Films with (100) faces: net spin moment per atom and mean nearest-neighbour distance

The table lists the net spin moment per atom and mean nearest-neighbour distance of 13 films with (100) faces. All values were calculated with PBE in GPAW 26.7.0.

| crystal | crystal structure | film | net moment per atom (μB) | mean nearest-neighbour distance (Å) |
|---|---|---|---|---|
| Al2Co3Ge(100) | – | 8 Å, Ge at the surface | 0.329 | 2.440 |
| VO2(100) | rutile | 4.6 Å | 0.333 | 1.806 |
| TiBrCl(100) | P4/nmm | 9.2 Å | 0.667 | 2.622 |
| Mn2Al5(100) | P4/mbm | 8.8 Å | 0.671 | 2.589 |
| FeCoN(100) | Pmn2_1 | 5.6 Å | 0.807 | 1.841 |
| CoCu(100) | C2/m | 12.3 Å | 0.811 | 2.451 |
| Mn3BP2(100) | – | 8 Å, B at the surface | 0.903 | 2.171 |
| CrGeTe2(100) | Pnnm | 6.8 Å | 0.997 | 2.739 |
| MnP(100) | Pnma | 7.8 Å | 1.003 | 2.294 |
| MnGaNi2(100) | I4/mmm | 5.7 Å | 1.087 | 2.480 |
| Mn3AsP2(100) | – | 8 Å, As at the surface | 1.172 | 2.345 |
| Mn3P2Te(100) | – | 8 Å, Te at the surface | 1.200 | 2.368 |
| FeCl2(100) | rutile | 14.8 Å | 1.333 | 2.418 |

For these crystals, the net spin moment per atom does not follow the mean nearest-neighbour distance in any clear way. Compare CoCu(100) and FeCl2(100). Their mean nearest-neighbour distance is nearly equal, at 2.451 Å and 2.418 Å. Their net spin moment per atom differs clearly, at 0.811 μB and 1.333 μB.